Calculated band gap, effective electron mass and effective hole mass of crystals that contain aluminium

In the table that follows, 10 crystals that contain aluminium are listed together with their band gap, effective electron mass and effective hole mass, as calculated with PBE+D3(BJ) in GPAW. Prior to these calculations, the structures had been relaxed with PBE. The mean atomic mass is included for comparison. It is obtained from the formula rather than from the calculations.

| crystal | structure | band gap (eV) | electron mass (mₑ) | mean atomic mass (u) | hole mass (mₑ) |
|---|---|---|---|---|---|
| Al5Sb2As2P | Cm | 0.921 | 0.36 | 55.92 | 0.33 |
| Al4GaInB2P8 | Pm | 0.750 | 0.36 | 35.12 | 0.30 |
| Al2AsP | R3m | 1.408 | 0.33 | 39.96 | 0.28 |
| AlAs | wurtzite | 1.708 | 0.18 | 50.95 | 0.27 |
| Al2SbAs | Pca2_1 | 1.247 | 0.17 | 62.66 | 0.23 |
| Al2SbAs | Pmc2_1 | 0.891 | 0.13 | 62.66 | 0.22 |
| Al2InAsP2 | P3m1 | 0.824 | 0.36 | 50.94 | 0.22 |
| AlSb | wurtzite | 0.993 | 0.15 | 74.37 | 0.20 |
| AlIn5P6 | P3m1 | 0.766 | 0.07 | 65.58 | 0.18 |
| AlGa7As5P3 | Cm | 0.795 | 0.06 | 61.41 | 0.12 |

A tendency is seen for the effective hole mass to increase with the effective electron mass: crystals with a larger effective electron mass mostly show a larger effective hole mass. The tendency does not hold for Al2InAsP2 and AlAs. Here Al2InAsP2 has the larger effective electron mass (0.36 mₑ, against 0.18 mₑ for AlAs), but its effective hole mass, 0.22 mₑ, is smaller than the 0.27 mₑ found for AlAs. It is known that PBE+D3(BJ) usually gives band gaps smaller than those found by measurement.